Net spin moment per atom, mean nearest-neighbour distance and band gap computed for crystals that contain oxygen

Calculations with PBE in SIESTA 5.4.2 gave the net spin moment per atom, mean nearest-neighbour distance and band gap of the 11 crystals that contain oxygen listed here.

| crystal | structure | net moment per atom (μB) | mean nearest-neighbour distance (Å) | band gap (eV) |
|---|---|---|---|---|
| Na2NiH4Se2O10 | P-1 | 0.105 | 1.5763 | 1.3 |
| TiTaO4 | Cmmm | 0.124 | 2.0152 | 0.0 |
| IrMoO4 | Cmmm | 0.167 | 1.9878 | 0.0 |
| Sr2RuSnO6 | P4/mcc | 0.206 | 2.1393 | 0.0 |
| TiV3O8 | Cmmm | 0.250 | 1.9232 | 0.0 |
| Ca2TaFeO6 | P4/mmm | 0.390 | 2.0852 | 0.0 |
| TiNiO3 | R-3 | 0.400 | 1.9175 | 1.0 |
| CaFeO3 | cubic perovskite | 0.694 | 2.0486 | 0.0 |
| ZnCoO2 | P3m1 | 0.753 | 1.9860 | 0.0 |
| NiO | zinc blende | 0.981 | 1.9415 | 0.0 |
| MnFeO3 | R3c | 1.524 | 1.9557 | 0.0 |

No crystal in the table exceeded Sr2RuSnO6 in mean nearest-neighbour distance, which came to 2.1393 Å, and none fell below Na2NiH4Se2O10, at 1.5763 Å. The table showed a tendency for crystals of larger band gap to have a smaller mean nearest-neighbour distance.